Calculated maximum shift of a host atom and defect formation energy of magnesium vacancies in crystals that contain oxygen

Listed below are the maximum shift of a host atom and defect formation energy of 10 magnesium vacancies in crystals that contain oxygen, each computed at the PBEsol level with VASP.

<table>
<tr><th>crystal</th><th>crystal structure</th><th>defect</th><th>max. shift of a host atom (Å)</th><th>defect formation energy (eV)</th></tr>
<tr><td>Mg3ZnO4</td><td>Pm-3m</td><td>Mg vacancy, cell of 31 atoms</td><td>0.13</td><td>7.6</td></tr>
<tr><td>MgCr2O4</td><td>spinel</td><td>Mg vacancy, cell of 27 atoms</td><td>0.13</td><td>4.5</td></tr>
<tr><td>MgGaInO4</td><td>R3m</td><td>Mg vacancy, cell of 27 atoms</td><td>0.16</td><td>9.2</td></tr>
<tr><td>MgMnO3</td><td>R-3</td><td>Mg vacancy, cell of 39 atoms</td><td>0.17</td><td>7.1</td></tr>
<tr><td>MgScGaO4</td><td>Imma</td><td>Mg vacancy, cell of 27 atoms</td><td>0.19</td><td>9.0</td></tr>
<tr><td>MgZn2O3</td><td>I-4m2</td><td>Mg vacancy, cell of 29 atoms</td><td>0.21</td><td>8.2</td></tr>
<tr><td>MgZn2CdO4</td><td>P3m1</td><td>Mg vacancy, cell of 31 atoms</td><td>0.21</td><td>8.2</td></tr>
<tr><td>Mg5ZnO6</td><td>Cmmm</td><td>Mg vacancy (site 1 of 3), cell of 23 atoms</td><td>0.23</td><td>7.8</td></tr>
<tr><td>Mg2ZnCdO4</td><td>Pm</td><td>Mg vacancy (site 2 of 2), cell of 31 atoms</td><td>0.42</td><td>8.6</td></tr>
<tr><td>Mg3ZnS3O</td><td>Amm2</td><td>Mg vacancy (next to 2 O), cell of 31 atoms</td><td>0.46</td><td>5.2</td></tr>
</table>

The 6 crystals that contain zinc had a mean maximum shift of a host atom of 0.28 Å, compared with 0.16 Å for the remainder. Within this table, the defect formation energy could not be predicted from the maximum shift of a host atom. Defect energies were calculated for neutral defects, with atoms exchanged with the pure elements.